### Calculated bulk modulus, shear modulus, longitudinal speed of sound and Poisson's ratio for crystals of two elements

The table below lists the bulk modulus, shear modulus, longitudinal speed of sound and Poisson's ratio of 14 crystals of two elements, all calculated with rVV10 in VASP.

```
crystal	structure	bulk modulus (GPa)	shear modulus (GPa)	longitudinal speed of sound (km/s)	Poisson's ratio
TaC	rock salt	311.25	205.3	6.47	0.23
VC	rock salt	294.85	201.9	9.95	0.22
TiC	rock salt	246.61	174.3	9.99	0.21
HfC	rock salt	234.18	177.7	6.17	0.20
HfO2	I4_1/amd	183.23	48.2	5.52	0.38
ThN	rock salt	172.70	86.7	5.02	0.28
SnO2	I4_1/amd	141.31	45.3	5.89	0.36
LaN	rock salt	122.02	68.3	5.66	0.26
MoTe2	Pa-3	78.90	39.4	4.25	0.29
InAg3	Cu3Au type	78.20	19.4	3.33	0.39
PdTe2	Pa-3	69.52	22.2	3.59	0.36
GeSe	NiAs type	53.18	29.4	4.22	0.27
La3In	Cu3Au type	39.41	18.4	3.11	0.30
GeTe	R3m	33.14	21.3	3.30	0.24
```

InAg3 has the highest Poisson's ratio in the table at 0.39, while HfC has the lowest at 0.20. The Poisson's ratio and the shear modulus broadly run against each other here: where the first is higher, the second is usually lower. The trend breaks for HfO2 relative to GeTe, where a higher Poisson's ratio (0.38 rather than 0.24) comes with a shear modulus that is higher, namely 48.2 GPa rather than 21.3 GPa.